This table holds distance to the site's neighbours and substitution energy for 16 point defects in crystals that contain nitrogen, all calculated in UPET at the PET-OMAD-S level.

| crystal | crystal structure | defect | mean distance to neighbours (Å) | substitution energy (eV) |
|---|---|---|---|---|
| GaN | wurtzite | Sn-doped, cell of 36 atoms | 2.0573 | 1.71 |
| NbMo3C2N2 | P3m1 | B-doped, cell of 32 atoms | 2.2146 | 0.20 |
| Al2GaInN4 | R3m | Sn-doped, cell of 32 atoms | 2.0537 | 0.08 |
| Ba3N | P6_3/mcm | Sr-doped, cell of 24 atoms | 2.5814 | -0.15 |
| TiNb3N4 | Imm2 | V-doped, cell of 32 atoms | 2.1509 | 0.95 |
| TiNbN2 | Pmm2 | Ta-doped, cell of 32 atoms | 2.1748 | -0.05 |
| Ti2InN | P6_3/mmc | Cd-doped, cell of 32 atoms | 3.0025 | 0.32 |
| Zr8C3N5 | Cm | Si-doped, cell of 48 atoms | 2.4569 | 3.12 |
| ZrTiTe2N | – | Hf-doped, sheet, cell of 35 atoms | 2.2318 | 0.15 |
| HfTiN2 | P3m1 | Zr-doped, cell of 48 atoms | 2.2533 | -0.04 |
| ScN | rock salt | Ga-doped, cell of 32 atoms | 2.2167 | 4.32 |
| Hf3TiN4 | R-3m | S-doped, cell of 32 atoms | 2.4301 | 3.01 |
| Zr3NbC2N2 | R-3m | W-doped, cell of 32 atoms | 2.2263 | 1.39 |
| Sc3InN4 | R-3m | Zn-doped, cell of 32 atoms | 2.2846 | 0.43 |
| GaAl3N4 | Pm | Sc-doped, cell of 32 atoms | 2.0393 | 0.00 |
| Ta2NbN3 | R32 | Zr-doped, cell of 24 atoms | 2.2627 | -0.63 |

Distance to the site's neighbours and substitution energy show no clear relation in this table. With distance to the site's neighbours of 2.2318 Å and 2.2167 Å, Hf-doped ZrTiTe2N and Ga-doped ScN are near twins in that respect. In substitution energy they differ: 0.15 eV and 4.32 eV. The defects are treated as neutral, with energies for atom exchange against the pure elements.